Table of mean nearest-neighbour distance and energy above the bulk for sheets that contain selenium

Below are the mean nearest-neighbour distance and energy above the bulk for 9 sheets that contain selenium. All values were calculated with LDA using CP2K.

| crystal | form | mean nearest-neighbour distance (Å) | energy above the bulk (J/m²) |
|---|---|---|---|
| GaInSe2 | 3 layers | 2.537 | 0.17 |
| Mo2TeSe3 | single layer | 2.540 | 0.24 |
| SnSe2 | 4 layers | 2.697 | 0.22 |
| Bi2TeSe2 | single layer | 2.916 | 0.32 |
| ScSbTeSe2 | 3 layers | 2.771 | 0.43 |
| Ge2Sb2Se5 | 2 layers | 2.761 | 0.27 |
| Al2SeS | single layer | 2.361 | 0.15 |
| MnPSe3 | 2 layers | 2.294 | 0.19 |
| CrPSe4 | 2 layers | 2.264 | 0.21 |

On the whole, the energy above the bulk is higher where the mean nearest-neighbour distance is larger. Against this tendency, GaInSe2 has a larger mean nearest-neighbour distance than CrPSe4 (2.537 Å against 2.264 Å) and still a lower energy above the bulk (0.17 J/m² against 0.21 J/m²). For the energy above the bulk, the extremes are ScSbTeSe2 at 0.43 J/m² and Al2SeS at 0.15 J/m². The 3 crystals that contain tellurium have a mean energy above the bulk of 0.33 J/m². For the others, the mean is 0.20 J/m².